Below are 7 crystals of space group P-4m2 with their density and static permittivity. Each value was computed in VASP at the PBE level.

```
crystal     density (g/cm³)  static relative permittivity
Al2PN                 2.729                            12
ScAlN2                3.296                            11
ZnBeS2                3.345                             9
MgZnTe2               4.480                            10
MgCdTe2               4.606                            10
YGaN2                 5.182                            14
Al2Ga3InN6            5.319                            11
```

Sorting by density does not sort the static permittivity in any clear way. The density is highest for Al2Ga3InN6 and lowest for Al2PN. The two values are 5.319 g/cm³ and 2.729 g/cm³.

Volumes from PBE are usually slightly too large. So the densities are usually slightly too low.